### Properties of crystals of three elements: density, maximum zone-centre phonon frequency without LO shift and minimum optical phonon frequency

Using UPET, the density, maximum zone-centre phonon frequency without LO shift and minimum optical phonon frequency of 10 crystals of three elements were calculated with PET-OMat-S. The results are tabulated below.

| crystal | structure | density (g/cm³) | max. phonon at Γ, no LO shift (cm⁻¹) | min. optical phonon at Γ (cm⁻¹) |
|---|---|---|---|---|
| FeNi7Pt6 | P4/mmm | 14.9 | 243.5 | 43.7 |
| TaNb2C3 | Amm2 | 9.5 | 515.1 | 72.2 |
| Fe3Co2Pd | Cmmm | 8.7 | 266.5 | 88.9 |
| ScVW | Imma | 8.7 | 256.0 | 72.2 |
| Nb6AlIn | Pm-3 | 7.9 | 266.7 | 52.9 |
| ZrCoGe2 | Pmc2_1 | 7.5 | 259.1 | 38.0 |
| Li2InTl | F-43m | 6.3 | 219.5 | 84.2 |
| In2TeC | R3m | 6.0 | 470.8 | 54.5 |
| In6AsP5 | Pmm2 | 4.7 | 319.7 | 45.3 |
| SrAlGa | P-6m2 | 3.8 | 285.3 | 92.5 |

At the top of the range in minimum optical phonon frequency stands SrAlGa with 92.5 cm⁻¹. At the bottom stands ZrCoGe2 with 38.0 cm⁻¹. No consistent tendency links the minimum optical phonon frequency to the density among the listed crystals.